Using VASP with r2SCAN, the net spin moment per atom, density of states near the Fermi level and work function were calculated for each of 13 films that contain iron, and the table records the results. We took the crystal structures as previously relaxed with PBEsol.

```json
[
  {"crystal": "FeNiB(110)", "crystal structure": "Fmmm", "film": "5.3 Å", "net moment per atom (μB)": 0.856, "DOS within 0.2 eV of the Fermi level (states/eV per atom)": 0.57, "work function (eV)": 4.42},
  {"crystal": "TiFeRh2(110)", "crystal structure": "–", "film": "8 Å, Ti at the surface", "net moment per atom (μB)": 0.976, "DOS within 0.2 eV of the Fermi level (states/eV per atom)": 0.82, "work function (eV)": 4.61},
  {"crystal": "FeGe(001)", "crystal structure": "P2_13", "film": "6.9 Å", "net moment per atom (μB)": 1.051, "DOS within 0.2 eV of the Fermi level (states/eV per atom)": 0.60, "work function (eV)": 4.45},
  {"crystal": "FePd3(111)", "crystal structure": "Cu3Au type", "film": "6.6 Å", "net moment per atom (μB)": 1.077, "DOS within 0.2 eV of the Fermi level (states/eV per atom)": 0.71, "work function (eV)": 4.93},
  {"crystal": "FeNi2Pt(110)", "crystal structure": "Pmmm", "film": "4.2 Å", "net moment per atom (μB)": 1.308, "DOS within 0.2 eV of the Fermi level (states/eV per atom)": 0.76, "work function (eV)": 5.12},
  {"crystal": "Fe2Ni5(100)", "crystal structure": "C2/m", "film": "10.0 Å", "net moment per atom (μB)": 1.341, "DOS within 0.2 eV of the Fermi level (states/eV per atom)": 0.92, "work function (eV)": 4.65},
  {"crystal": "FeNiPt(11-20)", "crystal structure": "P3m1", "film": "5.3 Å", "net moment per atom (μB)": 1.393, "DOS within 0.2 eV of the Fermi level (states/eV per atom)": 0.78, "work function (eV)": 4.62},
  {"crystal": "FeNi(100)", "crystal structure": "P4/nmm", "film": "3.7 Å", "net moment per atom (μB)": 1.921, "DOS within 0.2 eV of the Fermi level (states/eV per atom)": 0.75, "work function (eV)": 3.95},
  {"crystal": "Fe2CoNi(001)", "crystal structure": "Cmcm", "film": "6.1 Å", "net moment per atom (μB)": 2.138, "DOS within 0.2 eV of the Fermi level (states/eV per atom)": 0.54, "work function (eV)": 4.84},
  {"crystal": "Fe2CoPt(001)", "crystal structure": "Cmcm", "film": "6.1 Å", "net moment per atom (μB)": 2.180, "DOS within 0.2 eV of the Fermi level (states/eV per atom)": 0.44, "work function (eV)": 4.84},
  {"crystal": "Fe2Co(001)", "crystal structure": "Fmmm", "film": "11.9 Å", "net moment per atom (μB)": 2.427, "DOS within 0.2 eV of the Fermi level (states/eV per atom)": 0.55, "work function (eV)": 5.01},
  {"crystal": "Fe3Co(010)", "crystal structure": "Immm", "film": "7.9 Å", "net moment per atom (μB)": 2.526, "DOS within 0.2 eV of the Fermi level (states/eV per atom)": 0.62, "work function (eV)": 4.91},
  {"crystal": "MnFe6(100)", "crystal structure": "C2/m", "film": "4.4 Å", "net moment per atom (μB)": 2.760, "DOS within 0.2 eV of the Fermi level (states/eV per atom)": 0.97, "work function (eV)": 4.24}
]
```

We found no clear connection between net spin moment per atom and work function among these crystals.